Results on Debye temperature, elastic constant C12 and elastic constant C13 for crystals that contain ruthenium

Listed below are the Debye temperature, elastic constant C12 and elastic constant C13 of 9 crystals that contain ruthenium. All values are calculated, with PET-OMat-S as the method and UPET as the program. The present calculations do not address whether all of these crystals can be made. Certain of them exist only on paper.

| crystal | elastic Debye temperature (K) | C12 (GPa) | C13 (GPa) |
|---|---|---|---|
| HfNbRu4Si4 (P4/mmm) | 359.05 | 137.6 | 161 |
| Ir3Ru2Si10 (I4/mmm) | 312.88 | 126.8 | 153 |
| CoRu4 (P-3m1) | 512.59 | 159.2 | 143 |
| Ti2Al3PtRu4 (R3m) | 470.89 | 132.9 | 136 |
| Sc3HfRu8 (R3m) | 303.50 | 165.2 | 148 |
| Ru3Sn2 (R-3m) | 204.08 | 177.6 | 83 |
| CoRhRu (I4mm) | 502.21 | 54.3 | 158 |
| Al3PtRu2 (P4/mmm) | 431.60 | 161.5 | 125 |
| Al3CoNiRu (P3m1) | 519.45 | 118.2 | 97 |

A higher elastic constant C12 is, for the most part, accompanied by a lower Debye temperature. This does not hold for CoRu4 and Ir3Ru2Si10. The elastic constant C12 is 159.2 GPa for CoRu4 and 126.8 GPa for Ir3Ru2Si10, while the Debye temperature is 512.59 K and 312.88 K, so the Debye temperature of CoRu4 is higher. The 3 crystals that contain cobalt have a mean elastic constant C12 of 110.6 GPa, compared with 150.3 GPa for the others.